### Calculated density, net spin moment per atom and mean nearest-neighbour distance for crystals of two elements

For 8 crystals of two elements, the density, net spin moment per atom and mean nearest-neighbour distance were calculated with LDA using VASP, and the results are collected in the table. No calculation was needed for the mean atomic mass, which followed from the formula.

| crystal | structure | density (g/cm³) | net moment per atom (μB) | mean nearest-neighbour distance (Å) | mean atomic mass (u) |
|---|---|---|---|---|---|
| DyY | WC type | 7.24 | 2.32 | 3.4056 | 126 |
| SmTe | rock salt | 7.49 | 2.95 | 3.1346 | 139 |
| TmHg | CsCl type | 13.00 | 0.61 | 3.1299 | 185 |
| CrSb | NiAs type | 7.81 | 1.15 | 2.6523 | 87 |
| FePt | P4/mmm | 15.96 | 1.51 | 2.6349 | 125 |
| NiCl2 | rutile | 4.30 | 0.00 | 2.2637 | 43 |
| Cr2F5 | C2/c | 4.03 | 1.00 | 1.8935 | 28 |
| NiO | zinc blende | 6.11 | 0.62 | 1.8755 | 37 |

The density ranged from 4.03 g/cm³ for Cr2F5 to 15.96 g/cm³ for FePt, so these two crystals had the lowest and the highest density in the set. The mean atomic mass and the density mostly rose together: crystals with a higher mean atomic mass generally showed a higher density. Comparing DyY with CrSb went against the tendency: the mean atomic mass of DyY was higher (126 u against 87 u), yet its density was lower (7.24 g/cm³ against 7.81 g/cm³). The volume per atom explained the result: 28.82 Å³ for DyY against 18.47 Å³ for CrSb. This difference more than made up for the heavier atoms of DyY, so DyY was the less dense crystal. Another exception was found for SmTe and FePt. Although the mean atomic mass of SmTe was higher (139 u, compared with 125 u for FePt), its density of 7.49 g/cm³ was lower than the 15.96 g/cm³ of FePt. The lower density of SmTe came from its larger volume per atom. This was 30.80 Å³, compared with 13.06 Å³ for FePt, and it outweighed the heavier atoms of SmTe. DyY and FePt had nearly the same mean atomic mass (126 u and 125 u) but a clearly different density: 7.24 g/cm³ against 15.96 g/cm³. We expected LDA to underestimate the volumes slightly, and therefore to give densities slightly above measured values.